For 13 crystals of space group P3m1 that contain silver, we calculated the elastic constant C44 and maximum zone-centre phonon frequency without LO shift with SevenNet-l3i5, using SevenNet 0.13.0. The results are collected in the table.

| crystal | C44 (GPa) | max. phonon at Γ, no LO shift (cm⁻¹) |
|---|---|---|
| Ni2AgSn2 | 27.01 | 217 |
| Cu2AgAuSn4 | 24.68 | 184 |
| Al6CoCu2Ag | 33.31 | 345 |
| AlCo2Ag2P | 27.27 | 422 |
| CuAgSn3 | 9.75 | 128 |
| CoCuAgIr | 43.18 | 285 |
| Cu2AgSn2 | 12.98 | 157 |
| In3CuAg | 5.44 | 138 |
| AgAuSn2 | 17.18 | 133 |
| AgSbTeSe | 4.48 | 139 |
| AlCu2Ag | 10.65 | 263 |
| Al3NiAg | 33.83 | 348 |
| AlCo2Ag2Sb | 17.47 | 329 |

In most cases, the crystals whose elastic constant C44 is higher are also those whose maximum zone-centre phonon frequency without LO shift is higher. One exception is CoCuAgIr, whose elastic constant C44 of 43.18 GPa is higher than the 27.27 GPa of AlCo2Ag2P, whilst its maximum zone-centre phonon frequency without LO shift, 285 cm⁻¹, is lower than 422 cm⁻¹.

Likewise, Ni2AgSn2 has a higher elastic constant C44 than AlCo2Ag2Sb (27.01 GPa and 17.47 GPa), although the maximum zone-centre phonon frequency without LO shift of Ni2AgSn2, 217 cm⁻¹, is lower than the 329 cm⁻¹ found for AlCo2Ag2Sb. On average, the maximum zone-centre phonon frequency without LO shift is 341 cm⁻¹ for the 5 crystals that contain aluminium. For the remaining crystals it is 173 cm⁻¹. The maximum zone-centre phonon frequency without LO shift ranges from 128 cm⁻¹ for CuAgSn3 to 422 cm⁻¹ for AlCo2Ag2P.